Below are 11 crystals of space group P-42m that contain nitrogen. For each, density and lattice parameter a were calculated with MACE-MPA-0, using MACE 0.3.16.

<table>
<tr><th>crystal</th><th>density (g/cm³)</th><th>a (Å)</th></tr>
<tr><td>GaIn6BN8</td><td>6.680</td><td>4.77</td></tr>
<tr><td>Sc2Ga5InN8</td><td>5.361</td><td>4.68</td></tr>
<tr><td>AlGaB2N4</td><td>4.341</td><td>4.00</td></tr>
<tr><td>Ga5InAs2N8</td><td>5.599</td><td>4.73</td></tr>
<tr><td>Al2GaInN4</td><td>5.064</td><td>4.58</td></tr>
<tr><td>ScGa2InN4</td><td>5.483</td><td>4.74</td></tr>
<tr><td>AlGaIn2N4</td><td>5.959</td><td>4.70</td></tr>
<tr><td>Al2Ga5InN8</td><td>5.502</td><td>4.58</td></tr>
<tr><td>ScAl2GaN4</td><td>3.938</td><td>4.54</td></tr>
<tr><td>ScIn6BN8</td><td>6.279</td><td>4.83</td></tr>
<tr><td>AlIn6BN8</td><td>6.450</td><td>4.76</td></tr>
</table>

Crystals with a larger lattice parameter a mostly have a higher density as well. ScGa2InN4 and AlGaIn2N4 break the trend. The lattice parameter a is larger for ScGa2InN4 (4.74 Å) than for AlGaIn2N4 (4.70 Å). The density is lower for ScGa2InN4 (5.483 g/cm³) than for AlGaIn2N4 (5.959 g/cm³). For the 6 crystals that contain aluminium, the lattice parameter a averages 4.53 Å. For the remaining crystals it averages 4.75 Å. The lattice parameter a is largest for ScIn6BN8 (4.83 Å) and smallest for AlGaB2N4 (4.00 Å).